**Crystals of space group Amm2 that contain sulfur: mean nearest-neighbour distance, band gap and formation energy**

The table below lists the mean nearest-neighbour distance, band gap and formation energy of 8 crystals of space group Amm2 that contain sulfur, all calculated with LDA in VASP.

| crystal | mean nearest-neighbour distance (Å) | band gap (eV) | formation energy (eV/atom) |
|---|---|---|---|
| In2TeS | 2.73 | 0.000 | −0.35 |
| Hg4TeSe2S | 2.60 | 0.000 | −0.17 |
| KNa5S6 | 2.48 | 0.664 | −0.94 |
| CsNa5S6 | 2.49 | 0.666 | −0.89 |
| RbNa5S6 | 2.49 | 0.668 | −0.91 |
| Mg4TeSe2S | 2.52 | 1.629 | −1.18 |
| YCuS2O8 | 1.56 | 2.108 | −2.07 |
| LiYS2O8 | 1.59 | 4.936 | −2.43 |

Going down the group in the series KNa5S6 0.664 eV, RbNa5S6 0.668 eV, CsNa5S6 0.666 eV, the band gap neither rises nor falls consistently. Crystals with a higher formation energy tend to have a smaller band gap, though the trend is not strict. The trend breaks for CsNa5S6 relative to KNa5S6, where a higher formation energy (−0.89 eV/atom rather than −0.94 eV/atom) comes with a band gap that is larger, namely 0.666 eV rather than 0.664 eV.